Maximum atomic spin moment and gap between filled and empty levels across point defects in crystals that contain oxygen

The table below lists the maximum atomic spin moment and gap between filled and empty levels of 18 point defects in crystals that contain oxygen, all calculated with HSE06@PBE in GPAW 26.7.0. The crystal structures had been relaxed beforehand with PBEsol.

```
crystal    crystal structure                                                               defect  max. spin moment of an atom (μB)  gap between filled and empty levels (eV)
Si2GeO6                   C2                                                              4.17% N                              0.29                                      3.10
GeO2                  P3_221                                                              16.7% N                              0.31                                      2.79
PdSeO4                  C2/c                                                               25% Ag                              0.40                                      1.33
K5NaSb2O8                 P2                                                              6.25% N                              0.30                                      2.72
LaYO3                   P3m1                                           Pb-doped, cell of 30 atoms                              0.18                                      0.82
AlGaO3                  P2_1                                                              5.56% N                              0.29                                      2.98
Si2N2O                Cmc2_1                                                              16.7% P                              0.29                                      2.09
LaLuTa2O8                 C2                                    Ta interstitial, cell of 25 atoms                              0.33                                      0.95
TaNbO5                Pmc2_1                                            N-doped, cell of 28 atoms                              0.25                                      2.16
SiO2                      P1                                           Al-doped, cell of 24 atoms                              0.17                                      0.80
LiAsO3                   R-3                                            F-doped, cell of 40 atoms                              0.24                                      1.48
Zn2SiO4                I-42d                                         Si vacancy, cell of 27 atoms                              0.47                                      1.74
Si3GeO8                 C2/m                                                              4.17% N                              0.29                                      3.14
LaNbSi2O8              I-4m2                           Si vacancy (site 1 of 2), cell of 35 atoms                              0.34                                      1.70
ZrHfO4                  P2_1                                                              6.25% N                              0.25                                      2.18
SnSiO4                  P2_1                                            N-doped, cell of 24 atoms                              0.28                                      2.82
AlBiO3                   R3c                                           Sn-doped, cell of 40 atoms                              0.27                                      1.04
ZrO2                    Ccce  Zr vacancy, +2% biaxial strain in the (110) plane, cell of 23 atoms                              0.37                                      1.39
```

- The largest gap between filled and empty levels in the table belongs to Si3GeO8 with 4.17% N (3.14 eV), and the smallest to Al-doped SiO2 (0.80 eV).
- Sorting by gap between filled and empty levels does not bring the maximum atomic spin moment into any recognisable order here.
- Taking only the 3 crystals that contain germanium gives a mean gap between filled and empty levels of 3.01 eV. The rest of the table gives 1.75 eV.